# Computed minimum direct gap and mean nearest-neighbour distance across crystals that contain cadmium

The table lists the minimum direct gap and mean nearest-neighbour distance of 12 crystals that contain cadmium, calculated with SCAN+rVV10 in VASP. Unlike the other columns, the mean atomic mass follows directly from the formula.

```
crystal,structure,mean atomic mass (u),minimum direct gap (eV),mean nearest-neighbour distance (Å)
HfCdO3,R-3,67.8,3.7,2.06
ZnCd2SeS2,Imm2,72.2,1.5,2.41
Zn3CdSe4,P-4m2,78.1,1.5,2.47
MgCd2SeS2,Imm2,65.4,2.0,2.48
Ba4CdO5,I4/m,74.2,2.6,2.53
Cd2HgSeS2,Imm2,94.8,0.5,2.55
CdSe,P6_3/mmc,95.7,0.8,2.64
CdSe,zinc blende,95.7,0.9,2.64
Mg2ZnCdTe4,P3m1,92.1,1.5,2.74
Cd2HgTe3,Imm2,134.7,0.3,2.81
CdTe,wurtzite,120.0,1.0,2.81
CdSe,NiAs type,95.7,0.5,2.84
```

In most cases, a higher mean atomic mass goes with a smaller minimum direct gap. The tendency does not hold for CdTe and Cd2HgSeS2. The mean atomic mass of CdTe is higher, 120.0 u against 94.8 u, but its minimum direct gap, 1.0 eV, is larger than that of Cd2HgSeS2, 0.5 eV.